# Crystals that contain manganese compared by maximum atomic spin moment and degree of spin polarisation near the Fermi level

This table covers 11 crystals that contain manganese. Its columns give the maximum atomic spin moment and degree of spin polarisation near the Fermi level, computed with LDA using CP2K. All structures had already been relaxed with rev-vdW-DF2. The values here were calculated on those structures. The mean atomic mass needs no calculation of this kind. You can read it off the formula.

| crystal | mean atomic mass (u) | max. spin moment of an atom (μB) | degree of spin polarisation (%) |
|---|---|---|---|
| MnInPCl (R3m) | 59.05 | 3.232 | 16.8 |
| Mn2Sb2Te5 (P-3m1) | 110.16 | 4.624 | 22.1 |
| MnGeO2 (C2/m) | 39.89 | 4.490 | 17.7 |
| Mn2SbP2 (P6_3/mmc) | 58.72 | 2.450 | 29.4 |
| VMnTe4 (P-6m2) | 102.71 | 3.285 | 25.1 |
| MnCrP2S6 (C2) | 36.12 | 4.270 | 37.1 |
| MnBiO3 (cubic perovskite) | 62.38 | 3.626 | 0.5 |
| Mn2PbP2 (P6_3/mmc) | 75.80 | 2.688 | 35.9 |
| MnNiSe2 (R3m) | 67.89 | 3.595 | 52.3 |
| MnPSe3 (C2/m) | 64.56 | 4.425 | 44.3 |
| TiMnSe3 (R3m) | 67.94 | 4.254 | 48.1 |

Mn2Sb2Te5 has the largest maximum atomic spin moment here, 4.624 μB. Mn2SbP2 has the smallest, 2.450 μB. For these crystals, the maximum atomic spin moment and the mean atomic mass show no clear link. Take MnCrP2S6 and TiMnSe3. The maximum atomic spin moment barely differs, 4.270 μB versus 4.254 μB. The mean atomic mass does differ, 36.12 u versus 67.94 u.